# Electron affinity and band gap in a set of films with (010) faces

Below are the electron affinity and band gap of 10 films with (010) faces. We calculated them with PBEsol, using GPAW.

| crystal | crystal structure | film | electron affinity (eV) | band gap (eV) |
|---|---|---|---|---|
| ScAlN2(010) | C2/m | 4.5 Å | 3.48 | 0.4 |
| AlGa3SbAs3(010) | Cm | 4.1 Å | 3.74 | 1.5 |
| Al4AsP3(010) | Cm | 3.9 Å | 3.85 | 2.1 |
| Al2In3SbP4(010) | Cm | 4.1 Å | 3.89 | 1.6 |
| AlGaInSb3(010) | Cm | 19.9 Å | 4.06 | 0.6 |
| Ga2Se3(010) | Cc | 17.5 Å | 4.11 | 1.3 |
| BiSI(010) | Pnma | 8.3 Å | 4.12 | 1.9 |
| Si2CSO(010) | Cc | 9.3 Å | 4.23 | 2.0 |
| ZnCd2Hg2S5(010) | Cm | 8.1 Å | 4.50 | 1.3 |
| GaIn3As4(010) | Cm | 6.3 Å | 4.64 | 0.3 |

GaIn3As4(010) has the largest electron affinity in the table, at 4.64 eV. ScAlN2(010) has the smallest electron affinity, at 3.48 eV. These crystals show no clear relation between band gap and electron affinity. 5 crystals in the table contain aluminium. Their mean electron affinity is 3.80 eV. The rest average 4.32 eV.